# Outward shift of the neighbours and density of states near the Fermi level of point defects in crystals that contain sulfur

Calculations with PBE in Quantum ESPRESSO 7.5 provide the outward shift of the neighbours and density of states near the Fermi level of the 6 point defects in crystals that contain sulfur compiled below.

```json
[
  {"crystal": "CuS2", "crystal structure": "Pa-3", "defect": "S vacancy, cell of 23 atoms", "mean outward shift of neighbours (Å)": 0.0, "DOS within 0.4 eV of the Fermi level (states/eV per atom)": 0.54},
  {"crystal": "V3S4", "crystal structure": "P6_3/m", "defect": "S vacancy (6-fold site), cell of 27 atoms", "mean outward shift of neighbours (Å)": 0.0, "DOS within 0.4 eV of the Fermi level (states/eV per atom)": 0.65},
  {"crystal": "TiCrS4", "crystal structure": "Cmmm", "defect": "Cr vacancy, cell of 23 atoms", "mean outward shift of neighbours (Å)": 0.1, "DOS within 0.4 eV of the Fermi level (states/eV per atom)": 0.51},
  {"crystal": "Cr2CuS4", "crystal structure": "spinel", "defect": "Cr vacancy, cell of 27 atoms", "mean outward shift of neighbours (Å)": 0.1, "DOS within 0.4 eV of the Fermi level (states/eV per atom)": 0.48},
  {"crystal": "Cd2SeS", "crystal structure": "R-3m", "defect": "S vacancy, cell of 27 atoms", "mean outward shift of neighbours (Å)": 0.2, "DOS within 0.4 eV of the Fermi level (states/eV per atom)": 0.13},
  {"crystal": "CuS", "crystal structure": "P6_3/mmc", "defect": "S vacancy (4-fold site), cell of 35 atoms", "mean outward shift of neighbours (Å)": 0.4, "DOS within 0.4 eV of the Fermi level (states/eV per atom)": 0.40}
]
```

In most cases, the outward shift of the neighbours is smaller where the density of states near the Fermi level is higher. The S vacancy in CuS and the S vacancy in Cd2SeS run counter to this trend. The density of states near the Fermi level is 0.40 states/eV per atom for the S vacancy in CuS and 0.13 states/eV per atom for the S vacancy in Cd2SeS, whereas the outward shift of the neighbours is 0.4 Å and 0.2 Å, so that the outward shift of the neighbours of the S vacancy in CuS is larger despite its higher density of states near the Fermi level.